This table contains calculated band gap and formation energy for 13 crystals of space group C2/c that contain germanium. Method: r2SCAN. Code: VASP. The mean atomic mass is not a calculated result. It follows from the chemical formula.

| crystal | band gap (eV) | mean atomic mass (u) | formation energy (eV/atom) |
|---|---|---|---|
| Ga2Ge2O7 | 3.5 | 36.1 | -1.93 |
| Mn5Ge2 | 0.0 | 60.0 | -0.08 |
| MgZnGe2O6 | 3.1 | 33.1 | -2.08 |
| SiGe2SnO8 | 2.6 | 35.0 | -2.07 |
| Sc2Ge2O7 | 5.0 | 31.6 | -2.79 |
| Ge2SnO6 | 3.0 | 40.0 | -1.79 |
| TiGe2O6 | 3.8 | 32.1 | -2.30 |
| SiGe2 | 0.7 | 57.8 | 0.01 |
| CaGe2O5 | 3.4 | 33.2 | -2.32 |
| Y2Ge2O7 | 4.6 | 39.6 | -2.88 |
| Ge3TeSe2 | 0.2 | 83.9 | -0.08 |
| Ga2Co3GeSn | 0.0 | 72.5 | -0.06 |
| Al2Ge2O7 | 4.4 | 28.3 | -2.52 |

A larger band gap mostly goes with a lower formation energy in these crystals. Counter to this, SiGe2 combines a larger band gap than Mn5Ge2 (0.7 eV against 0.0 eV) with a higher formation energy (0.01 eV/atom against -0.08 eV/atom).